# Crystals that contain arsenic: mean nearest-neighbour distance and formation energy

The rows hold 17 crystals that contain arsenic. Their mean nearest-neighbour distance and formation energy are calculated values, obtained with PET-OMat-S in UPET. Mean atomic masses follow from the formulas. They are not results of the calculations.

```
crystal               mean nearest-neighbour distance (Å)  formation energy (eV/atom)  mean atomic mass (u)
ScB4As5 (R3m)                                        2.14                      −0.035                    46
Sc2AlAs3 (Immm)                                      2.68                      −0.896                    57
Co2NiPdAs2 (P-62m)                                   2.38                      −0.101                    72
AlGaIn2Sb3As (Pmm2)                                  2.67                      −0.141                    96
In5Sb2As2P (Cm)                                      2.68                      −0.166                   100
Ga4AsPN2 (Pm)                                        2.10                      −0.139                    52
Al5In3As8 (Cm)                                       2.51                      −0.373                    67
Al6Ag2As3PTe4 (Fmm2)                                 2.55                      −0.406                    71
Co2NiIrAs2 (P-62m)                                   2.36                      −0.043                    86
MgZn5As4 (P-42m)                                     2.58                      −0.061                    65
Al7SbAs3P3 (P1)                                      2.43                      −0.479                    45
Mn3NiSb3As5 (Pm)                                     2.43                      −0.121                    80
Sr2AgAuAs2 (P-6m2)                                   2.88                      −0.855                   105
Al3GaB2As6 (Cm)                                      2.26                      −0.151                    52
Ga3AlAs4 (Pm)                                        2.48                      −0.364                    67
Ca3Hg3As2P (P-6)                                     2.93                      −0.596                   100
AlBSbAs (Pmm2)                                       2.31                       0.161                    59
```

Crystals with a higher formation energy tend to have a smaller mean nearest-neighbour distance. One exception is AlGaIn2Sb3As. Its formation energy is higher than that of Al7SbAs3P3, −0.141 eV/atom against −0.479 eV/atom. Yet its mean nearest-neighbour distance is larger, 2.67 Å against 2.43 Å.

The largest mean nearest-neighbour distance belongs to Ca3Hg3As2P (2.93 Å), and the smallest mean nearest-neighbour distance to Ga4AsPN2 (2.10 Å). AlGaIn2Sb3As and Ga4AsPN2 match in formation energy (−0.141 eV/atom, −0.139 eV/atom) but not in mean nearest-neighbour distance (2.67 Å, 2.10 Å).